The table lists the minimum direct gap and formation energy of 15 crystals that contain silver. All values were calculated with r2SCAN+rVV10 in the unnamed code.

| crystal | structure | minimum direct gap (eV) | formation energy (eV/atom) |
|---|---|---|---|
| Nb4Ag2O11 | C2/m | 2.00 | −2.41 |
| TaNbAg2O6 | R-3 | 1.95 | −2.19 |
| TaAgO3 | Cmcm | 2.02 | −2.07 |
| Mg2AlAgS4 | I-42m | 3.15 | −1.33 |
| K5AgS3 | P-62m | 1.61 | −1.01 |
| K5AgSe3 | P-62m | 1.49 | −0.99 |
| Ca2AlAgTe4 | I-42m | 2.21 | −0.95 |
| K5AgTe3 | P-62m | 1.47 | −0.92 |
| AlAgS2 | P3m1 | 2.40 | −0.91 |
| NaAgSe | P4/nmm | 0.52 | −0.73 |
| InAgS2 | Pna2_1 | 0.93 | −0.61 |
| AgGaS2 | P3m1 | 1.50 | −0.56 |
| GaAg2BS4 | I-4 | 2.29 | −0.54 |
| Cu3AgO2 | R-3m | 1.00 | −0.43 |
| AgPN2 | I-42d | 3.10 | −0.23 |

The minimum direct gap and the formation energy show no clear relation in this table. Of all crystals here, Mg2AlAgS4 has the largest minimum direct gap, with 3.15 eV. At the other end is NaAgSe, with 0.52 eV. Crystals that contain aluminium number 3. On average their minimum direct gap is 2.59 eV, against 1.66 eV for the others. Along K5AgS3 1.61 eV, K5AgSe3 1.49 eV, K5AgTe3 1.47 eV, only one element is replaced, each time by the next one down its group. Each step lowers the minimum direct gap.